**Computed work function and density of states near the Fermi level for films that contain platinum**

The table lists the work function and density of states near the Fermi level of 10 films that contain platinum, calculated with r2SCAN in GPAW 26.7.0. Before the calculations, each crystal structure was relaxed with PBE.

```
crystal,crystal structure,film,work function (eV),DOS within 0.2 eV of the Fermi level (states/eV per atom)
AlPt(001),–,"10 Å, Al at the surface",4.539,0.274
HfPtGe2(100),Pmn2_1,7.7 Å,4.439,0.585
Pt2Si(101),I4/mmm,9.9 Å,4.966,0.299
Pt2W5Si5Ge3(100),–,"8 Å, Pt at the surface",4.836,0.688
Pt2Ge3Pb(100),–,"12 Å, Pb at the surface",4.241,0.507
Ni2PtIrSi4(010),–,"12 Å, Ir at the surface",4.795,0.343
Pt3Rh2(001),–,"10 Å, Rh at the surface",5.133,1.952
TaPtWSi2Ge(100),–,"8 Å, Pt at the surface",4.800,0.630
PtGe(100),Pnma,11.6 Å,4.896,0.326
Al4CuPt(100),I422,6.1 Å,4.447,0.405
```

Across these crystals, the density of states near the Fermi level does not follow the work function in any evident way. Pt3Rh2(001) has the largest work function in the table at 5.133 eV, while Pt2Ge3Pb(100) has the smallest at 4.241 eV.